All of the numbers in the following table come from calculations with r2SCAN, run in VASP 6.6.1. They give the band gap and mean nearest-neighbour distance of 7 crystals of space group R-3m that contain sulfur.

```
crystal,band gap (eV),mean nearest-neighbour distance (Å)
Ba2SeS,2.43,3.249
Sr2TeS,2.05,3.141
AgSbS2,0.30,2.767
Ge2SeS,0.00,2.735
Hf3SnS8,0.32,2.551
Rh3Pb2S2,0.00,2.474
CoCu5S8,0.00,2.258
```

The band gap and the mean nearest-neighbour distance generally go up together here: where the band gap is larger, the mean nearest-neighbour distance is usually larger too. An exception can be found in Hf3SnS8 and AgSbS2. With 0.32 eV, Hf3SnS8 has a larger band gap than AgSbS2 with 0.30 eV, yet its mean nearest-neighbour distance (2.551 Å) is smaller than the mean nearest-neighbour distance of AgSbS2 (2.767 Å).